PBE calculations with VASP were performed for 15 crystals of space group Cm, and the resulting density and volume per atom are given in the table. The values of the mean atomic mass are derived from the composition alone and are not results of the calculations.

| crystal | mean atomic mass (u) | density (g/cm³) | volume per atom (Å³) |
|---|---|---|---|
| Li3H2 | 5 | 0.602 | 12.60 |
| Mg5As | 33 | 2.499 | 21.76 |
| Si4N | 25 | 2.797 | 15.00 |
| Al2BN3 | 18 | 3.045 | 9.71 |
| ScAl3N4 | 23 | 3.264 | 11.57 |
| Be4Se3 | 39 | 3.734 | 17.34 |
| Al5GaAs6 | 55 | 3.842 | 23.56 |
| MgBeTe3 | 83 | 3.994 | 34.60 |
| Al3Pd | 47 | 4.867 | 15.98 |
| BaTe | 132 | 4.886 | 45.02 |
| B4As3N | 35 | 4.957 | 11.81 |
| SnO2 | 50 | 5.883 | 14.18 |
| TaSi5 | 54 | 5.890 | 15.10 |
| Ni4Si3 | 46 | 6.093 | 12.42 |
| InSbO2 | 67 | 6.753 | 16.51 |

The upper end of the volume per atom range is occupied by BaTe (45.02 Å³) and the lower end by Al2BN3 (9.71 Å³). Crystals with a larger volume per atom tend to show a higher mean atomic mass as well. One counterexample is found in Mg5As, whose volume per atom is larger than that of SnO2 (21.76 Å³ against 14.18 Å³) while its mean atomic mass is lower (33 u against 50 u). The trend is also broken by Si4N and Ni4Si3, since the volume per atom of Si4N (15.00 Å³) is larger than that of Ni4Si3 (12.42 Å³), while the mean atomic mass of Si4N (25 u) is lower than that of Ni4Si3 (46 u). Averaged over the 4 crystals that contain nitrogen, the volume per atom amounts to 12.02 Å³. The average over the rest of the table is 20.82 Å³.